# Crystals that contain arsenic, calculated volume per atom and band gap

Below are volume per atom and band gap for 8 crystals that contain arsenic. These are calculated values, obtained with AM05 in ABINIT.

```
crystal     structure  volume per atom (Å³)  band gap (eV)
Al3AsP2          Imm2                 21.34          1.412
Ga2AsP          P-4m2                 21.45          1.073
Al5As2P3        I-4m2                 21.50          1.381
GaAs      zinc blende                 22.79          0.435
Li2As2C        I4/mmm                 26.82          0.737
AlAs      zinc blende                 22.97          1.412
InAs      zinc blende                 28.42          0.000
Ga2BiAs         P-4m2                 27.16          0.000
```

In most cases, the crystal with the larger band gap has the smaller volume per atom. The tendency does not hold for AlAs and Ga2AsP. Here AlAs has the larger band gap, 1.412 eV against 1.073 eV, but a larger volume per atom, 22.97 Å³ against 21.45 Å³.

Mean volume per atom: 21.43 Å³ for the 3 crystals that contain phosphorus, 25.63 Å³ for the rest. Consider AlAs 22.97 Å³, GaAs 22.79 Å³, InAs 28.42 Å³. Only one element differs, moving down a group, but the volume per atom goes up and down.